Values of isotopically pure lattice thermal conductivity at 300 K and minimum optical phonon frequency in crystals of space group I-4m2 that contain arsenic

For 11 crystals of space group I-4m2 that contain arsenic, the isotopically pure lattice thermal conductivity at 300 K and minimum optical phonon frequency were calculated with r2SCAN in the unnamed code and are given below. The column for mean atomic mass is derived from the formula alone.

| crystal | mean atomic mass (u) | lattice thermal conductivity at 300 K, single isotopes (W/(m K)) | min. optical phonon at Γ (cm⁻¹) |
|---|---|---|---|
| In2CuAsTe2 | 103.9 | 8.9 | 44.03 |
| GaIn2SbAs2 | 95.2 | 10.1 | 42.95 |
| In2CuAsSe2 | 87.7 | 7.3 | 45.68 |
| GaIn2As3 | 87.4 | 17.1 | 52.77 |
| Ga3In2As5 | 81.3 | 18.1 | 48.34 |
| Ga3SbAs2 | 80.1 | 24.2 | 62.78 |
| GaIn2As2P | 80.0 | 24.6 | 61.22 |
| Al2In3As5 | 77.3 | 15.8 | 47.65 |
| AlGa2In2As5 | 77.1 | 19.6 | 49.45 |
| Ga3As2P | 65.0 | 37.3 | 79.63 |
| Al3Ga2As5 | 59.5 | 39.0 | 65.31 |

Ga3As2P has the highest minimum optical phonon frequency in the table (79.63 cm⁻¹), and GaIn2SbAs2 has the lowest minimum optical phonon frequency (42.95 cm⁻¹). A higher isotopically pure lattice thermal conductivity at 300 K mostly goes with a higher minimum optical phonon frequency. GaIn2SbAs2 has a higher isotopically pure lattice thermal conductivity at 300 K than In2CuAsSe2, 10.1 W/(m K) against 7.3 W/(m K), but a lower minimum optical phonon frequency, 42.95 cm⁻¹ against 45.68 cm⁻¹. This runs against the trend.